# Calculated defect formation energy, outward shift of the neighbours and density of states near the Fermi level for point defects in crystals that contain aluminium

Calculated here with r2SCAN in the unnamed code: defect formation energy, outward shift of the neighbours and density of states near the Fermi level of 9 point defects in crystals that contain aluminium, one row per crystal.

| crystal | crystal structure | defect | defect formation energy (eV) | mean outward shift of neighbours (Å) | DOS within 0.4 eV of the Fermi level (states/eV per atom) |
|---|---|---|---|---|---|
| Ti2Al2Cu2PtIr | P-4m2 | Cu vacancy (site 1 of 2), cell of 31 atoms | 0.2 | −0.064 | 0.5 |
| Al4CuIr | R-3m | Cu vacancy, cell of 23 atoms | 1.5 | 0.032 | 0.3 |
| Sc3AlCu2 | P4/mmm | Al-on-Sc antisite (8-fold site), cell of 24 atoms | 0.2 | −0.104 | 0.6 |
| Al3Ni | Cmmm | Al vacancy (next to 8 Al and 4 Ni), cell of 47 atoms | 0.7 | −0.158 | 0.4 |
| TiAl2 | Cmmm | Al vacancy (site 3 of 3), cell of 35 atoms | 1.9 | −0.005 | 0.5 |
| ThAl4C4 | I4/m | Th-on-Al antisite, cell of 27 atoms | 2.5 | 0.207 | 0.1 |
| AlAgTe2 | R-3m | Ag-on-Al antisite, cell of 52 atoms | 1.0 | 0.117 | 0.3 |
| Nb6AlSiC4 | P-6m2 | Nb vacancy (site 1 of 3), cell of 47 atoms | 3.7 | 0.014 | 0.4 |
| Ti4Al2WC3 | R3m | Ti vacancy (site 1 of 4), cell of 39 atoms | 6.5 | 0.048 | 0.3 |

As a rule, though with exceptions, the outward shift of the neighbours is smaller in crystals whose density of states near the Fermi level is higher. Not every pair follows the tendency. The density of states near the Fermi level of the Cu vacancy in Ti2Al2Cu2PtIr is higher than that of the Al vacancy in Al3Ni (0.5 states/eV per atom versus 0.4 states/eV per atom), while its outward shift of the neighbours of −0.064 Å is larger than the −0.158 Å of the Al vacancy in Al3Ni. Among the 3 crystals that contain carbon, the mean outward shift of the neighbours comes to 0.090 Å, while the others have a mean of −0.030 Å.